The table lists elastic constant C11, density and shear modulus for 10 crystals of space group Pm-3m, calculated with SevenNet-l3i5 in SevenNet. Mean atomic mass comes from the formula alone, not from the calculations.

| crystal | C11 (GPa) | density (g/cm³) | shear modulus (GPa) | mean atomic mass (u) |
|---|---|---|---|---|
| Ti3AlN4 | 492 | 4.99 | 144.23 | 28 |
| Y3AlN4 | 286 | 5.26 | 102.81 | 44 |
| Mg3ZnSe4 | 107 | 4.59 | 33.53 | 57 |
| CoNi3Cu8 | 127 | 7.56 | 1.97 | 62 |
| NdNi3C | 229 | 8.56 | 28.86 | 66 |
| MgZn3Se4 | 105 | 5.62 | 31.75 | 67 |
| Hf3NbN4 | 490 | 12.37 | 101.47 | 86 |
| Te3Se5 | 76 | 6.16 | 4.65 | 97 |
| Ta3AlC | 453 | 12.48 | 73.87 | 116 |
| GaW3C | 350 | 14.55 | 48.55 | 127 |

Where the shear modulus is higher, the elastic constant C11 is higher in most cases. Y3AlN4 and Ta3AlC run against this: Y3AlN4 has the higher shear modulus (102.81 GPa against 73.87 GPa), yet its elastic constant C11 is lower, 286 GPa against 453 GPa. The elastic constant C11 spans 76 GPa (Te3Se5) to 492 GPa (Ti3AlN4).